Density of states near the Fermi level, elastic constant C11, elastic constant C44 and elastic constant C12 in a set of crystals of two elements

Listed below are 14 crystals of two elements together with their density of states near the Fermi level, elastic constant C11, elastic constant C44 and elastic constant C12, as obtained from calculations with vdW-DF-C09 in SIESTA.

| crystal | structure | DOS within 0.2 eV of the Fermi level (states/eV per atom) | C11 (GPa) | C44 (GPa) | C12 (GPa) |
|---|---|---|---|---|---|
| LiLa | CsCl type | 1.5 | 31 | 27.97 | 23 |
| LaAg | CsCl type | 1.1 | 73 | 27.21 | 64 |
| NbTe2 | P6_3/mmc | 1.0 | 101 | 18.06 | 37 |
| NbSe2 | P6_3/mmc | 1.0 | 146 | 6.78 | 51 |
| RhW | WC type | 0.8 | 444 | 142.01 | 295 |
| RuW | WC type | 0.8 | 508 | 118.96 | 285 |
| VS2 | CdI2 type | 0.7 | 195 | 25.18 | 33 |
| VRh3 | Cu3Au type | 0.6 | 445 | 219.46 | 204 |
| PtTe2 | CdI2 type | 0.4 | 144 | 30.29 | 52 |
| InAg | CsCl type | 0.4 | 64 | 8.85 | 79 |
| AgSn | CsCl type | 0.3 | 76 | 17.81 | 81 |
| AgPb | CsCl type | 0.3 | 76 | 21.26 | 68 |
| Ge3C | P3m1 | 0.2 | 136 | 48.38 | 59 |
| TiS2 | CdI2 type | 0.2 | 152 | 21.12 | 31 |

For the crystals considered here, the density of states near the Fermi level and the elastic constant C12 vary largely independently of each other.